The table lists substitution energy, change in volume per atom and distance to the site's neighbours for 13 point defects in crystals that contain germanium. All values were calculated with SevenNet-0 in SevenNet.

```
crystal      crystal structure                                                                defect  substitution energy (eV)  change in volume (%)  mean distance to neighbours (Å)
Si2Ge                    P-3m1  As-doped, −1.2% biaxial strain in the (0001) plane, cell of 54 atoms                     −0.05                   0.2                             2.45
Sc2GeTe4                 I-4m2                                            In-doped, cell of 35 atoms                     −0.46                   1.3                             3.10
GePb               zinc blende                                            As-doped, cell of 32 atoms                     −0.46                   0.5                             2.81
VGe3                     Pm-3n                                            Al-doped, cell of 32 atoms                     −0.60                  −0.8                             2.90
MgGe2O5                     Pc                                             N-doped, cell of 32 atoms                      4.47                   1.1                             1.87
LaYGeO5                     Pc                                            As-doped, cell of 32 atoms                      5.09                   4.3                             2.26
SiGe4Sn5                   R3m                                            Sb-doped, cell of 30 atoms                      0.04                   0.7                             2.90
Si3Ge4Sn                   R3m                                            Ga-doped, cell of 32 atoms                     −0.09                   0.4                             2.46
In2Ge2O7                  C2/m                                            Si-doped, cell of 33 atoms                     −3.27                  −1.4                             1.65
GeC                zinc blende                                             B-doped, cell of 32 atoms                      0.23                   0.8                             2.05
Ge                    P6_3/mmc                                            Sb-doped, cell of 32 atoms                      0.29                   1.7                             2.65
Ge3Sn3TeSe5               P3m1                                            Bi-doped, cell of 36 atoms                      0.32                   0.2                             3.12
GeO2                  P4_12_12                                             P-doped, cell of 24 atoms                      3.83                   3.8                             2.20
```

For As-doped LaYGeO5, the substitution energy is 5.09 eV. No other crystal in the table reaches this value. At the other end, Si-doped In2Ge2O7 has the lowest substitution energy, −3.27 eV. The change in volume per atom and the substitution energy mostly rise together. Where the change in volume per atom is larger, the substitution energy is usually higher too.

The tendency does not hold for every pair. For In-doped Sc2GeTe4, the change in volume per atom is larger than for Bi-doped Ge3Sn3TeSe5 (1.3 % and 0.2 %), but the substitution energy is lower (−0.46 eV and 0.32 eV). The mean substitution energy is 2.53 eV for the 4 crystals that contain oxygen and −0.09 eV for all others. Defect energies are given for atoms exchanged with the pure elements. The defects carry no charge.